**Computed minimum optical phonon frequency, Debye temperature and elastic constant C12 for crystals that contain hafnium**

For 14 crystals that contain hafnium, the table gives the minimum optical phonon frequency, Debye temperature and elastic constant C12 obtained from PET-OMat-S calculations in UPET. The mean atomic mass is not a calculated result but follows from the formula.

```json
[
  {"crystal": "Hf2ZnC", "structure": "P6_3/mmc", "min. optical phonon at Γ (cm⁻¹)": 35.6, "elastic Debye temperature (K)": 329.18, "C12 (GPa)": 78.6, "mean atomic mass (u)": 109},
  {"crystal": "HfTiCrN3", "structure": "I4mm", "min. optical phonon at Γ (cm⁻¹)": 115.5, "elastic Debye temperature (K)": 587.99, "C12 (GPa)": 163.2, "mean atomic mass (u)": 53},
  {"crystal": "Zr3HfC3N", "structure": "R3m", "min. optical phonon at Γ (cm⁻¹)": 94.5, "elastic Debye temperature (K)": 626.91, "C12 (GPa)": 115.1, "mean atomic mass (u)": 63},
  {"crystal": "Hf4CN2", "structure": "I-4m2", "min. optical phonon at Γ (cm⁻¹)": 129.0, "elastic Debye temperature (K)": 438.62, "C12 (GPa)": 125.6, "mean atomic mass (u)": 108},
  {"crystal": "HfTi5O6", "structure": "P-6", "min. optical phonon at Γ (cm⁻¹)": 187.0, "elastic Debye temperature (K)": 694.55, "C12 (GPa)": 111.6, "mean atomic mass (u)": 43},
  {"crystal": "ZrHf3", "structure": "P-6m2", "min. optical phonon at Γ (cm⁻¹)": 55.1, "elastic Debye temperature (K)": 250.86, "C12 (GPa)": 60.7, "mean atomic mass (u)": 157},
  {"crystal": "ZrHfTiN3", "structure": "I4mm", "min. optical phonon at Γ (cm⁻¹)": 136.9, "elastic Debye temperature (K)": 583.80, "C12 (GPa)": 199.3, "mean atomic mass (u)": 60},
  {"crystal": "HfNbMo2C2", "structure": "P3m1", "min. optical phonon at Γ (cm⁻¹)": 55.7, "elastic Debye temperature (K)": 420.33, "C12 (GPa)": 118.6, "mean atomic mass (u)": 81},
  {"crystal": "HfMo2CN2", "structure": "P3m1", "min. optical phonon at Γ (cm⁻¹)": 89.3, "elastic Debye temperature (K)": 435.14, "C12 (GPa)": 178.4, "mean atomic mass (u)": 68},
  {"crystal": "HfNiN2", "structure": "I4_1/amd", "min. optical phonon at Γ (cm⁻¹)": 101.7, "elastic Debye temperature (K)": 377.13, "C12 (GPa)": 99.9, "mean atomic mass (u)": 66},
  {"crystal": "HfTa2N3", "structure": "P-3m1", "min. optical phonon at Γ (cm⁻¹)": 89.9, "elastic Debye temperature (K)": 352.30, "C12 (GPa)": 209.2, "mean atomic mass (u)": 97},
  {"crystal": "HfCrN2", "structure": "P-3m1", "min. optical phonon at Γ (cm⁻¹)": 143.8, "elastic Debye temperature (K)": 525.86, "C12 (GPa)": 94.8, "mean atomic mass (u)": 65},
  {"crystal": "Zr2HfC", "structure": "P6_3/mmc", "min. optical phonon at Γ (cm⁻¹)": 42.2, "elastic Debye temperature (K)": 332.88, "C12 (GPa)": 77.5, "mean atomic mass (u)": 93},
  {"crystal": "HfZn2Al", "structure": "P4/mmm", "min. optical phonon at Γ (cm⁻¹)": 117.7, "elastic Debye temperature (K)": 341.91, "C12 (GPa)": 80.2, "mean atomic mass (u)": 84}
]
```

The Debye temperature and the mean atomic mass tend to move in opposite directions: crystals with a higher Debye temperature mostly show a lower mean atomic mass. The tendency does not hold for Hf4CN2 and HfNiN2. Of the two, Hf4CN2 has the higher Debye temperature (438.62 K against 377.13 K), while its mean atomic mass is higher: 108 u against 66 u.

Averaged over the 3 crystals that contain titanium, the Debye temperature comes to 622.11 K. For the others the mean is 402.83 K. Of all entries, HfTi5O6 shows the highest Debye temperature and ZrHf3 the lowest, with 694.55 K and 250.86 K respectively.

Calculations of this kind do not show whether all of these crystals can be made, and some exist only on paper.